### Computed effective hole mass and band gap for crystals that contain gallium

The effective hole mass and band gap shown here for 20 crystals that contain gallium come from LDA calculations run in SIESTA 5.4.2. The structures used here come from an earlier relaxation with r2SCAN.

```
crystal         structure  hole mass (mₑ)  band gap (eV)
ScAl4GaIn2O12          P1            6.05           2.32
Al2GaInO6              Cm            4.60           2.08
TaGaO4               C2/m            2.81           4.09
Ga4Cl7               R-3m            2.41           2.83
GaBiTeS2             Imm2            1.31           0.86
AlGa2BN4               Pm            0.63           3.11
Ga3AlN4                Cm            0.52           2.50
AlGa6InN8              Cm            0.52           1.70
Al4GaP4N             Imm2            0.42           0.51
YGa2N3               C2/c            0.41           1.64
Ga3InN4                Cm            0.35           1.06
Al3GaInP5             R3m            0.31           1.04
Ga5InP6              P3m1            0.25           1.05
Al5Ga3In4As6P6         P1            0.20           0.64
AlGaIn2P4           P-4m2            0.20           1.23
AlGa4In3P8             Pm            0.20           0.96
Ga4In4AsP7             Pm            0.13           0.77
Al4Ga2Sb5As            Cm            0.12           0.42
Ga6SbAs2P3             Pm            0.11           0.31
Ga4In4As3P5          Amm2            0.08           0.45
```

The largest effective hole mass in the table belongs to ScAl4GaIn2O12, at 6.05 mₑ, and the smallest effective hole mass belongs to Ga4In4As3P5, at 0.08 mₑ. In most cases, the crystals with a larger effective hole mass also show a larger band gap. Compare Al4GaP4N with AlGaIn2P4. Although the effective hole mass of Al4GaP4N is larger (0.42 mₑ against 0.20 mₑ), its band gap is smaller, at 0.51 eV against 1.23 eV. The 3 crystals that contain oxygen have a mean effective hole mass of 4.49 mₑ, the others one of 0.48 mₑ.